**Crystals of three elements: elastic constant C13 and Debye temperature**

Using PET-OMAD-S in UPET, we obtained the elastic constant C13 and Debye temperature of 12 crystals of three elements. The table shows them. The mean atomic mass is not a calculated result. It follows from the formula.

\begin{tabular}{lrrrr}
\hline
crystal & structure & C13 (GPa) & mean atomic mass (u) & elastic Debye temperature (K) \\
\hline
SnPbTe2 & R-3m & 33.0 & 145.3 & 178 \\
CuAuSn & I4/mmm & 85.3 & 126.4 & 205 \\
TaCo2Ir & P4/mmm & 184.3 & 122.8 & 447 \\
HfSnSe4 & I-4 & 13.3 & 102.2 & 121 \\
Lu2MgC2 & P-3m1 & 90.0 & 79.7 & 258 \\
ZnCuSe2 & R3m & 53.5 & 71.7 & 204 \\
Zr3Hf2N5 & R-3m & 186.6 & 70.1 & 551 \\
CaTa2O6 & P-31m & 57.6 & 55.3 & 383 \\
HgAs2O6 & P-31m & 72.8 & 49.6 & 362 \\
Mg4AlSb & R-3m & 23.9 & 41.0 & 342 \\
Ni2NF & P-4m2 & 124.2 & 37.6 & 420 \\
Al2InN3 & P3m1 & 87.9 & 35.1 & 600 \\
\hline
\end{tabular}

Zr3Hf2N5 has the highest elastic constant C13, 186.6 GPa. HfSnSe4 has the lowest elastic constant C13, 13.3 GPa. Crystals with a higher Debye temperature tend to have a higher elastic constant C13. An exception is CaTa2O6. Its Debye temperature of 383 K is higher than the 258 K of Lu2MgC2. Its elastic constant C13 of 57.6 GPa is lower than the 90.0 GPa of Lu2MgC2. The 3 crystals that contain nitrogen have a mean elastic constant C13 of 132.9 GPa. The others have a mean of 68.2 GPa.